Below are 8 crystals of space group P-43m that contain arsenic. Their effective electron mass and lattice parameter a come from calculations with r2SCAN in GPAW.

```json
[
  {"crystal": "Al4SbAs3", "electron mass (mₑ)": 0.20, "a (Å)": 5.8062},
  {"crystal": "Ga3BAs4", "electron mass (mₑ)": 0.22, "a (Å)": 5.4614},
  {"crystal": "Al4As3P", "electron mass (mₑ)": 0.30, "a (Å)": 5.6321},
  {"crystal": "B4As3N", "electron mass (mₑ)": 0.30, "a (Å)": 4.5189},
  {"crystal": "GaB3As4", "electron mass (mₑ)": 0.26, "a (Å)": 5.0280},
  {"crystal": "Ga3AlAs4", "electron mass (mₑ)": 0.08, "a (Å)": 5.6805},
  {"crystal": "B4AsN3", "electron mass (mₑ)": 0.32, "a (Å)": 3.9571},
  {"crystal": "Al4AsP3", "electron mass (mₑ)": 0.30, "a (Å)": 5.5304}
]
```

The effective electron mass is largest for B4AsN3, at 0.32 mₑ. It is smallest for Ga3AlAs4, at 0.08 mₑ. In most cases, a larger effective electron mass goes with a smaller lattice parameter a. There may be exceptions.

An exception is Al4As3P. Its effective electron mass is larger than that of Ga3BAs4, at 0.30 mₑ against 0.22 mₑ. Its lattice parameter a is larger, though, at 5.6321 Å against 5.4614 Å. Al4AsP3 and GaB3As4 are also an exception. Al4AsP3 has the larger effective electron mass (0.30 mₑ against 0.26 mₑ), but its lattice parameter a is larger (5.5304 Å against 5.0280 Å). The mean effective electron mass is 0.19 mₑ for the 3 crystals that contain gallium. It is 0.28 mₑ for the other crystals.